## Values of mean nearest-neighbour distance and product of resistivity and mean free path for crystals that contain chromium

The following 10 crystals that contain chromium are shown with mean nearest-neighbour distance and product of resistivity and mean free path. The calculations used PBEsol and were run in VASP 6.6.1. The mean atomic mass is not a calculated result. It follows from the formula.

| crystal | mean atomic mass (u) | mean nearest-neighbour distance (Å) | resistivity × mean free path (×10⁻¹⁶ Ω m²) |
|---|---|---|---|
| V3Cr (Fm-3m) | 51.21 | 2.5258 | 3.99 |
| CrH2 (fluorite) | 18.00 | 1.7512 | 4.92 |
| CrMo (Cmme) | 73.97 | 2.4764 | 6.04 |
| CrWCN (P3m1) | 65.46 | 2.0810 | 8.89 |
| NbCrMo2C2 (P3m1) | 60.14 | 2.0669 | 10.66 |
| CrAl2 (P6/mmm) | 35.32 | 2.4973 | 11.26 |
| TaNbCrC3 (Imm2) | 60.31 | 2.1425 | 11.68 |
| Cr2AlB2 (Cmmm) | 30.52 | 2.0096 | 12.58 |
| CrAlFe2 (Heusler) | 47.67 | 2.4232 | 15.04 |
| CrFe2Si (Heusler) | 47.94 | 2.3929 | 15.05 |

The product of resistivity and mean free path and the mean atomic mass show no clear relation here. The mean product of resistivity and mean free path is 12.96 ×10⁻¹⁶ Ω m² for the 3 crystals that contain aluminium and 8.75 ×10⁻¹⁶ Ω m² for the rest.